# Computed values: density and mean nearest-neighbour distance of crystals that contain oxygen

In this example, UPET 0.3.1 and PET-OMAD-S were used to calculate the density and mean nearest-neighbour distance for 19 crystals that contain oxygen, and the results are collected in the table below. Only the mean atomic mass is not calculated here. It is simply derived from the formula of each crystal.

| crystal | structure | density (g/cm³) | mean nearest-neighbour distance (Å) | mean atomic mass (u) |
|---|---|---|---|---|
| SnO2 | Imma | 3.85 | 1.9679 | 50.2 |
| SnSiO4 | P2_1/c | 5.94 | 1.8196 | 35.1 |
| Nb3SnPb2O9 | P-3m1 | 8.03 | 2.1758 | 63.7 |
| K2W3O9 | P-3m1 | 7.32 | 2.0486 | 55.3 |
| Zr3HfO8 | Amm2 | 7.28 | 2.0642 | 48.3 |
| KPH2SeO3 | Cm | 2.79 | 1.5358 | 24.9 |
| RbAlO2 | Fd-3m | 3.68 | 2.1417 | 36.1 |
| CsOs2O6 | Fd-3m | 7.78 | 2.0434 | 67.7 |
| SnSeO4 | Cmmm | 6.07 | 2.0371 | 43.6 |
| CdSn2O3 | C2/m | 6.25 | 2.1658 | 66.3 |
| WSiO4 | I4_1md | 8.07 | 1.7993 | 46.0 |
| ZrTiSi2O8 | Immm | 4.62 | 1.8372 | 26.9 |
| Sc2InCuO4 | P-6m2 | 5.14 | 2.0158 | 41.5 |
| In2O3 | C2/c | 5.31 | 2.0868 | 55.5 |
| PbCO3 | Pnma | 6.04 | 1.5391 | 53.4 |
| WMo2TeO12 | Cm | 5.08 | 1.8181 | 43.5 |
| Zr2HfTiO8 | C222 | 5.56 | 2.0031 | 44.7 |
| ScNbO4 | P-4m2 | 5.36 | 2.0046 | 33.6 |
| LuTaO4 | C2/c | 9.85 | 1.9613 | 70.0 |

A quick scan shows that the density ranges from 2.79 g/cm³ for KPH2SeO3 up to 9.85 g/cm³ for LuTaO4. Next, compare mean atomic mass and density. In this table, a higher mean atomic mass usually goes along with a higher density. Looking closely, SnO2 and SnSiO4 do not fit the pattern. The mean atomic mass is 50.2 u for SnO2 and 35.1 u for SnSiO4, while the density is 3.85 g/cm³ for SnO2 and 5.94 g/cm³ for SnSiO4, so the density of SnO2 is lower. The atoms of SnO2 are heavier, yet SnO2 is the less dense of the two. The reason is that they take up more room: 21.652 Å³ per atom against 9.822 Å³ for SnSiO4. Density is mean atomic mass divided by volume per atom, so the extra volume more than makes up for the extra mass.